# Computed minimum direct gaps of crystals of space group P2_1

This table gives the minimum direct gaps of 13 crystals of space group P2_1. The values come from PBEsol calculations run in Quantum ESPRESSO. The mean atomic mass is not a result of the calculations. It follows from the formula.

```
crystal    minimum direct gap (eV)  mean atomic mass (u)
SiCO4                          6.3                    17
AlNO4                          5.6                    17
CaLiSiHO4                      5.2                    18
AlPO4                          5.6                    20
MgZnSi2N4                      4.0                    25
CaLiSnHO4                      2.7                    29
AlGaO3                         3.3                    29
CrWO6                          1.3                    41
SnO2                           2.2                    50
NbInS2O2                       1.8                    51
YTaO4                          3.3                    56
WMoS6                          1.1                    59
Ru2SiGe                        0.3                    76
```

The minimum direct gap ranges from 0.3 eV for Ru2SiGe to 6.3 eV for SiCO4. The mean atomic mass mostly falls as the minimum direct gap rises. Crystals with a larger minimum direct gap usually show a lower mean atomic mass.

YTaO4 and CrWO6 form an exception. The minimum direct gap of YTaO4 is 3.3 eV, against 1.3 eV for CrWO6. The mean atomic mass of YTaO4 is 56 u, which is higher than the 41 u of CrWO6. The mean minimum direct gap is 4.8 eV for the 3 crystals that contain aluminium. It is 2.8 eV for the remaining crystals.